Debye temperature, band gap, elastic constant C11 and elastic constant C44 for a set of crystals that contain sulfur

Calculations with r2SCAN in GPAW give the Debye temperature, band gap, elastic constant C11 and elastic constant C44 for each of the 6 crystals that contain sulfur in the table.

| crystal | structure | elastic Debye temperature (K) | band gap (eV) | C11 (GPa) | C44 (GPa) |
|---|---|---|---|---|---|
| RbLiS | P6_3/mmc | 300.2 | 2.94 | 58.58 | 18.27 |
| CdAg2SiS4 | I-42m | 230.1 | 1.38 | 79.42 | 19.41 |
| GeSnS2 | P4/mmm | 322.8 | 0.00 | 107.36 | 22.72 |
| GaInS3 | R3c | 293.3 | 0.78 | 142.28 | 17.42 |
| SnS | rock salt | 292.3 | 0.00 | 144.93 | 21.09 |
| TaS | I4_1md | 396.9 | 0.00 | 348.32 | 103.18 |

As a tendency, a higher elastic constant C11 goes with a smaller band gap. A few crystals may depart from it. The trend does not hold for GaInS3 and GeSnS2. Although GaInS3 has the higher elastic constant C11, 142.28 GPa compared with 107.36 GPa, its band gap of 0.78 eV is larger than that of GeSnS2, 0.00 eV.